# Table of density, elastic constant C33 and volume per atom for crystals of three elements

Below are 15 crystals of three elements. For each one the density, elastic constant C33 and volume per atom were calculated with GFN1-xTB, using tblite 0.8.0.

| crystal | structure | density (g/cm³) | C33 (GPa) | volume per atom (Å³) |
|---|---|---|---|---|
| Al5As2P3 | I-4m2 | 2.922 | 97.9 | 21.461 |
| Si6GeSn | R3m | 3.216 | 136.2 | 23.225 |
| TaSi4C5 | P3m1 | 4.972 | 377.4 | 11.801 |
| WMoSe4 | P-6m2 | 8.520 | 76.5 | 19.350 |
| SiGe3Sn2 | P3m1 | 5.075 | 122.0 | 26.358 |
| GaB4N5 | R3m | 4.355 | 625.8 | 6.978 |
| Si3Ge2Sn5 | R3m | 4.905 | 103.2 | 27.862 |
| GaInP2 | P-4m2 | 4.252 | 102.7 | 24.064 |
| Si5PbC6 | P3m1 | 4.777 | 400.8 | 12.156 |
| Ge5Sn2C | R3m | 5.619 | 121.8 | 22.628 |
| Ti4MoN3 | P6_3/mmc | 5.926 | 337.1 | 11.539 |
| Al2AsP | R3m | 3.095 | 127.5 | 21.440 |
| HfTi3S8 | P-4m2 | 4.489 | 151.1 | 17.834 |
| Ag5Br4F | I4/mmm | 5.930 | 74.6 | 24.584 |
| Ga3AlAs4 | P3m1 | 4.750 | 114.9 | 23.414 |

Of all the crystals, GaB4N5 has the highest elastic constant C33. It is 625.8 GPa. At the other end stands Ag5Br4F, with 74.6 GPa. As a rule, the elastic constant C33 is lower in the crystals whose volume per atom is larger. The rule is not strict. The trend fails for SiGe3Sn2 and WMoSe4. Their volume per atom values are 26.358 Å³ and 19.350 Å³. Their elastic constant C33 values are 122.0 GPa and 76.5 GPa. The elastic constant C33 of SiGe3Sn2 is higher, although its volume per atom is larger. Compare Ga3AlAs4 and Al5As2P3 as well. The volume per atom is 23.414 Å³ for Ga3AlAs4 and 21.461 Å³ for Al5As2P3. The larger volume per atom thus belongs to Ga3AlAs4. Even so, the elastic constant C33 of Ga3AlAs4 (114.9 GPa) is higher than that of Al5As2P3 (97.9 GPa).